### Calculated values: density of states near the Fermi level and work function of films with (0001) faces

The following table gives calculated density of states near the Fermi level and work function for 17 films with (0001) faces. The calculations used r2SCAN as implemented in GPAW. A relaxation with PBE preceded these calculations and supplied the crystal structures.

| crystal | crystal structure | film | DOS within 0.2 eV of the Fermi level (states/eV per atom) | work function (eV) |
|---|---|---|---|---|
| TiTa(0001) | – | 9 Å, Ta at the surface | 1.69 | 5.0 |
| Hf3Sb(0001) | P6_3/mmc | 10.3 Å | 0.71 | 4.1 |
| Tl(0001) | hcp | 13.9 Å | 0.50 | 3.5 |
| AlCo2Si2(0001) | P-3m1 | 18.5 Å | 0.27 | 5.1 |
| GaInP2(0001) | – | 13 Å, In at the surface | 0.53 | 5.0 |
| Ti(0001) | – | 9 Å, Ti at the surface | 1.60 | 4.5 |
| CuS(0001) | P6_3/mmc | 13.7 Å | 0.23 | 3.7 |
| LiAg2(0001) | P-3m1 | 13.7 Å | 0.28 | 3.9 |
| GaCu3(0001) | P6_3/mmc | 6.4 Å | 0.41 | 4.8 |
| TiAg(0001) | – | 9 Å, Ag at the surface | 0.96 | 3.8 |
| NbSi2(0001) | P6_222 | 6.6 Å | 0.85 | 4.1 |
| Pb(0001) | – | 15 Å, Pb at the surface | 0.67 | 3.8 |
| Al2Cu(0001) | CdI2 type | 18.7 Å | 0.38 | 4.3 |
| TaSiGe(0001) | P3_212 | 13.4 Å | 0.60 | 4.4 |
| Ga3Ni2(0001) | P-3m1 | 14.8 Å | 0.25 | 4.6 |
| Ru(0001) | hcp | 4.3 Å | 1.36 | 5.0 |
| AgAu2(0001) | – | 7 Å, Au at the surface | 0.28 | 4.9 |

The work function does not follow the density of states near the Fermi level in any evident manner here. Averaged over the 3 crystals that contain gallium, the work function is 4.8 eV, compared with 4.3 eV for the remaining entries.